**Computed ionisation energy and minimum direct gap for a set of films with (100) faces**

We collect here the ionisation energy and minimum direct gap of 7 films with (100) faces. Each value was computed with HSE06@PBE using GPAW 26.7.0. The crystal structures were relaxed beforehand with PBEsol.

| crystal | crystal structure | film | ionisation energy (eV) | minimum direct gap (eV) |
|---|---|---|---|---|
| Al3SbAs2(100) | Imm2 | 6.2 Å | 5.6 | 0.96 |
| AlIn2P3(100) | I-4m2 | 6.1 Å | 5.7 | 1.50 |
| GaInN2(100) | Pmn2_1 | 6.7 Å | 6.3 | 1.95 |
| Zn3Se2S(100) | Cmc2_1 | 11.7 Å | 6.6 | 3.19 |
| ZrHfO4(100) | I-4m2 | 6.0 Å | 7.7 | 5.82 |
| HfO2(100) | Pca2_1 | 5.2 Å | 8.6 | 5.92 |
| NbAlO4(100) | C2/m | 5.8 Å | 8.8 | 5.84 |

The data show a tendency for the minimum direct gap and the ionisation energy to move together. A crystal with a larger minimum direct gap mostly has a higher ionisation energy. A counterexample is found in HfO2(100) and NbAlO4(100). With 5.92 eV against 5.84 eV, HfO2(100) has the larger minimum direct gap. With 8.6 eV against 8.8 eV, its ionisation energy is still lower than that of NbAlO4(100).

The mean minimum direct gap is 5.86 eV over the 3 crystals that contain oxygen. Over all other crystals it is 1.90 eV. HfO2(100) shows the largest minimum direct gap in the table, with 5.92 eV. Al3SbAs2(100) lies at the other end, with 0.96 eV.